## Calculated distance to the site's neighbours, change in volume per atom and substitution energy of point defects in crystals that contain silicon

Below are 11 point defects in crystals that contain silicon with their distance to the site's neighbours, change in volume per atom and substitution energy, as calculated using UPET 0.3.1 with PET-OMAD-S+D3(BJ).

```
crystal,crystal structure,defect,mean distance to neighbours (Å),change in volume (%),substitution energy (eV)
Ru4Si3Ge,R3,"Ga-doped, cell of 32 atoms",2.6910,-0.10,0.08
MgSiAs2,I-42d,"Te-doped, cell of 32 atoms",2.6902,1.60,0.27
Si7Ge2C3,Cm,"Bi-doped, cell of 36 atoms",2.5780,1.78,1.89
SiGe7,Pmn2_1,"Al-doped, cell of 32 atoms",2.4166,0.61,0.33
GeSiC2,P-6m2,"As-doped, cell of 36 atoms",2.2398,1.97,1.24
Si7Ge6C,R3,"B-doped, cell of 28 atoms",2.0748,-2.83,0.37
SiGeO4,P-42_1m,"Sn-doped, cell of 24 atoms",1.9952,3.86,0.91
Si5SnC6,R3,"B-doped, cell of 24 atoms",1.9945,1.75,1.31
SiGe3O8,Pmmm,"Sb-doped, cell of 48 atoms",1.9459,1.73,2.51
SiC,P3m1,"B-doped, cell of 40 atoms",1.9153,1.05,2.06
SiO2,C2/c,"Ge-doped, cell of 36 atoms",1.7346,0.30,3.71
```

Of all entries, Ge-doped SiO2 has the highest substitution energy at 3.71 eV, while Ga-doped Ru4Si3Ge has the lowest at 0.08 eV. By and large, distance to the site's neighbours decreases as substitution energy increases across these crystals. One exception: Bi-doped Si7Ge2C3 has the higher substitution energy (1.89 eV against 0.37 eV for B-doped Si7Ge6C), yet its distance to the site's neighbours (2.5780 Å) is larger than that of B-doped Si7Ge6C (2.0748 Å).